**Films that contain iron: density of states near the Fermi level and maximum atomic spin moment**

Below are density of states near the Fermi level and maximum atomic spin moment of 15 films that contain iron. The values come from PBEsol calculations run in FLEUR MaX-R8.1. Geometry came from a prior PBE relaxation.

```
crystal       crystal structure                     film  DOS within 0.2 eV of the Fermi level (states/eV per atom)  max. spin moment of an atom (μB)
FeSi(10-10)           NiAs type                    7.2 Å                                                      0.970                               0.0
FeB(001)                   Cmcm                   10.3 Å                                                      0.775                               1.8
Nb5Fe2(001)                   –  12 Å, Fe at the surface                                                      1.452                               2.2
FeCo2(0001)               P-3m1                   18.5 Å                                                      1.215                               2.5
FeMo(110)                     –   9 Å, Fe at the surface                                                      1.047                               2.6
Fe2Co3(001)              I4/mmm                    7.1 Å                                                      0.732                               2.7
Fe3Co(010)                 Cmmm                    8.1 Å                                                      0.902                               2.8
Fe3Ni(111)           Cu3Au type                    6.2 Å                                                      1.317                               2.8
FeNi(101)                P4/mmm                    6.2 Å                                                      0.941                               2.8
FeNi3(111)           Cu3Au type                    4.1 Å                                                      1.236                               2.9
FePt2Mo(100)                  –   9 Å, Fe at the surface                                                      1.032                               3.0
FePd(11-20)                R-3m                    9.5 Å                                                      0.915                               3.1
FeCoPt2(110)               Pmmm                    6.6 Å                                                      1.038                               3.1
FeAu4(311)                    –  12 Å, Fe at the surface                                                      0.813                               3.2
MnFeCo2(010)               Immm                    8.1 Å                                                      1.020                               3.4
```

Within these crystals, density of states near the Fermi level says little about maximum atomic spin moment. MnFeCo2(010) has the largest maximum atomic spin moment, 3.4 μB. FeSi(10-10) has the smallest, 0.0 μB.